For 14 crystals of two elements, the volume per atom and density given below were obtained from PBE calculations carried out in the unnamed code. No calculation is needed for the mean atomic mass, which follows from the composition given by the formula.

```
crystal,structure,volume per atom (Å³),density (g/cm³),mean atomic mass (u)
Hg2Se,Fmmm,27.0,9.85,160.05
Na2H,P4/mmm,25.2,1.03,15.66
Na2S3,R-3m,24.4,1.93,28.43
Mg2Cl,I4/mmm,23.8,1.96,28.02
Hf4Pt,P6/mmm,22.8,13.26,181.81
CdP,Cmcm,21.1,5.63,71.69
W2Mo,rutile,20.1,12.75,154.54
NbRu,P2/m,16.0,10.09,96.99
TaSi2,P1,15.3,8.59,79.04
ZnMo3,Cu3Au type,15.2,9.63,88.31
AlRu4,P-3m1,13.9,10.32,86.25
Ta2N,P3m1,13.6,15.35,125.30
Ti4C3,I4/mmm,11.5,4.67,32.50
Li3O2,Pn-3m,9.5,1.85,10.56
```

Among these crystals, Hg2Se has the largest volume per atom (27.0 Å³) and Li3O2 the smallest volume per atom (9.5 Å³). Within this set, the volume per atom gives no useful indication of the density. The relation used here is that density is mean atomic mass divided by volume per atom. The factor 1.6605 converts from u/Å³ to g/cm³.